Computed elastic constant C33, Debye temperature and minimum optical phonon frequency of crystals that contain sulfur

Below are 8 crystals that contain sulfur. Their elastic constant C33, Debye temperature and minimum optical phonon frequency come from calculations with PBE, run in VASP 6.6.1.

```
crystal	structure	C33 (GPa)	elastic Debye temperature (K)	min. optical phonon at Γ (cm⁻¹)
CuSbSO	R3m	75.1	248.83	64
KNbAg2S4	I-42m	27.1	150.95	29
WS3	P6/mmm	198.5	336.09	-119
Mg3HgSeS3	P3m1	83.2	245.87	31
Zn4CdS5	I-4m2	92.2	313.81	34
Zn2HgTe2S	P3m1	86.5	185.14	24
Pb2TeS	P4/mmm	111.3	193.66	-85
KNa2PS4	I-42m	25.5	247.22	68
```

- WS3 has the highest elastic constant C33 in the table, 198.5 GPa. At the other end, KNa2PS4 has the lowest elastic constant C33, 25.5 GPa.
- Sorting the rows by elastic constant C33 reveals a pattern. Crystals whose elastic constant C33 is higher tend to have a minimum optical phonon frequency that is lower, though not in every case.
- Not every pair fits. Compare Zn4CdS5 (elastic constant C33 92.2 GPa, minimum optical phonon frequency 34 cm⁻¹) with KNbAg2S4 (elastic constant C33 27.1 GPa, minimum optical phonon frequency 29 cm⁻¹). The elastic constant C33 is higher for Zn4CdS5, and yet the minimum optical phonon frequency is higher.

The table lists imaginary frequencies as negative numbers. Where such a number appears, the structure is not stable in its present form.